This report covers 10 crystals of space group P4/nmm. Their minimum optical phonon frequency, maximum zone-centre phonon frequency without LO shift and lattice parameter a were obtained from r2SCAN+D3(BJ) calculations carried out in the unnamed code and are given in the following table.

| crystal | min. optical phonon at Γ (cm⁻¹) | max. phonon at Γ, no LO shift (cm⁻¹) | a (Å) |
|---|---|---|---|
| ScBiS2O | −30 | 545.56 | 3.777 |
| LuBiS2O | 25 | 537.22 | 3.855 |
| YBiS2O | 30 | 531.73 | 3.900 |
| BaClF | 83 | 288.69 | 4.384 |
| CaHBr | 84 | 1049.38 | 3.826 |
| ZnSe | 86 | 246.14 | 4.069 |
| KLiSe | 94 | 382.35 | 4.452 |
| SrClF | 109 | 318.76 | 4.104 |
| CaClF | 151 | 353.86 | 3.853 |
| LiHO | 292 | 3856.19 | 3.486 |

Where the lattice parameter a is larger, the maximum zone-centre phonon frequency without LO shift is usually lower. This does not hold for KLiSe and ZnSe. The lattice parameter a is 4.452 Å for KLiSe and 4.069 Å for ZnSe, while the maximum zone-centre phonon frequency without LO shift is 382.35 cm⁻¹ and 246.14 cm⁻¹, so the maximum zone-centre phonon frequency without LO shift of KLiSe is higher. For the series CaClF 3.853 Å, SrClF 4.104 Å, BaClF 4.384 Å, which changes one element down a group, the lattice parameter a grows at each step without interruption. Negative values appear in the phonon frequency table as a way of recording imaginary frequencies. A structure with such modes cannot be regarded as stable in this form.